**Maximum zone-centre phonon frequency without LO shift and Young's modulus across a set of crystals with the Heusler structure that contain nickel**

Each row of the table belongs to one of 9 crystals with the Heusler structure that contain nickel and gives maximum zone-centre phonon frequency without LO shift and Young's modulus, calculated with r2SCAN in the unnamed plane-wave code.

```
crystal,"max. phonon at Γ, no LO shift (cm⁻¹)",Young's modulus (GPa)
Ni2AuSn,195.1,82.98
Ni2AgSn,204.2,98.91
MnNi2Ge,252.0,99.26
ZnNi2Ge,218.7,114.58
NbNiMo2,232.2,129.40
AlNi2Mo,311.9,143.15
AlNi2W,312.9,161.59
AlGaNi2,314.4,172.68
TiAlNi2,331.1,194.64
```

TiAlNi2 shows the highest Young's modulus here (194.64 GPa), Ni2AuSn the lowest (82.98 GPa). A tendency is clear: where the Young's modulus is higher, the maximum zone-centre phonon frequency without LO shift is mostly higher too. Against the trend, the maximum zone-centre phonon frequency without LO shift of ZnNi2Ge (218.7 cm⁻¹) is lower than that of MnNi2Ge (252.0 cm⁻¹), even though the Young's modulus of ZnNi2Ge is higher, 114.58 GPa against 99.26 GPa. A mean Young's modulus of 168.01 GPa belongs to the 4 crystals that contain aluminium. For the remaining crystals it is 105.03 GPa.